# Shear modulus, elastic constant C44 and elastic constant C33 for a set of crystals of space group P6/mmm

The table below lists 11 crystals of space group P6/mmm with their shear modulus, elastic constant C44 and elastic constant C33, all calculated with PET-OMAD-S in UPET.

```
crystal	shear modulus (GPa)	C44 (GPa)	C33 (GPa)
Na2Tl	7.64	3.95	39.18
Sn	27.82	17.76	162.82
SrGa2Ag3	27.11	28.21	122.72
BaSi2	16.45	42.80	86.64
SrZn3Cu2	35.09	43.35	139.86
SrGa2Ir3	77.63	82.91	294.35
LuCo3B2	116.53	120.65	340.20
HfBe5	103.70	149.50	256.73
Y3ZrB8	159.49	170.30	336.05
NbMoB4	176.13	191.20	377.85
ZrB2	201.22	222.71	356.62
```

Looking at the shear modulus, ZrB2 comes out on top with 201.22 GPa, and Na2Tl comes last with 7.64 GPa. The shear modulus and the elastic constant C33 mostly move together here. A crystal with a higher shear modulus usually also has a higher elastic constant C33. The trend does not hold for SrZn3Cu2 and Sn. The shear modulus is 35.09 GPa for SrZn3Cu2 and 27.82 GPa for Sn, while the elastic constant C33 is 139.86 GPa for SrZn3Cu2, which is lower than the 162.82 GPa of Sn.